Change in volume per atom, substitution energy and maximum gap near the Fermi level across magnesium-doped crystals

Let's start with the table. It has 18 magnesium-doped crystals, and the change in volume per atom, substitution energy and maximum gap near the Fermi level for each come from calculations with PBEsol in the unnamed plane-wave code.

| crystal | crystal structure | defect | change in volume (%) | substitution energy (eV) | max. gap near the Fermi level (eV) |
|---|---|---|---|---|---|
| Ba2LaSbO6 | R-3 | Mg-doped, cell of 40 atoms | -3.137 | 4.4 | 3.60 |
| Na2Ge3P3 | C2/m | Mg-doped, cell of 32 atoms | -1.427 | 1.1 | 0.71 |
| PbTe | rock salt | Mg-doped, cell of 32 atoms | -1.243 | -0.7 | 0.64 |
| BaTiO3 | R3m | Mg-doped, cell of 45 atoms | -0.765 | 2.7 | 2.38 |
| Sc2InN3 | P-3m1 | Mg-doped, cell of 48 atoms | -0.708 | -1.3 | 0.82 |
| Y2ScInN4 | C2/m | Mg-doped, cell of 32 atoms | -0.659 | -0.7 | 0.87 |
| Al2In3As5 | R3m | Mg-doped, cell of 40 atoms | -0.524 | 0.0 | 0.28 |
| Sc5GaN6 | C2/m | Mg-doped, cell of 24 atoms | -0.483 | 3.5 | 0.59 |
| ZrO2 | P2_1/c | Mg-doped, cell of 24 atoms | -0.376 | 7.6 | 3.43 |
| Fe2TeSO8F2 | C2 | Mg-doped, cell of 28 atoms | 0.062 | -2.9 | 0.52 |
| Hf3N4 | I-43d | Mg-doped, cell of 56 atoms | 0.084 | 4.4 | 1.12 |
| AlGaInP3 | P3m1 | Mg-doped, +1% biaxial strain in the (0001) plane, cell of 24 atoms | 0.242 | 0.2 | 0.99 |
| TiO2 | I4_1/amd | Mg-doped, cell of 30 atoms | 0.975 | 6.3 | 2.15 |
| ZnTe | wurtzite | Mg-doped, cell of 36 atoms | 1.073 | -0.7 | 1.28 |
| Ga5AsP4 | Cm | Mg-doped, cell of 30 atoms | 1.138 | 0.7 | 1.36 |
| Be3P2 | Ia-3 | Mg-doped, cell of 40 atoms | 2.250 | 0.0 | 0.69 |
| LiO | P6_3/mmc | Mg-doped, cell of 32 atoms | 2.548 | 0.1 | 1.43 |
| Li6BrClO2 | P4/mmm | Mg-doped, cell of 30 atoms | 4.814 | 2.4 | 3.40 |

For change in volume per atom, the two ends are Mg-doped Li6BrClO2 at 4.814 % and Mg-doped Ba2LaSbO6 at -3.137 %. Change in volume per atom and maximum gap near the Fermi level don't seem to be connected in any clear way for these crystals.

The energies below are for neutral defects, with atoms exchanged with the pure elements.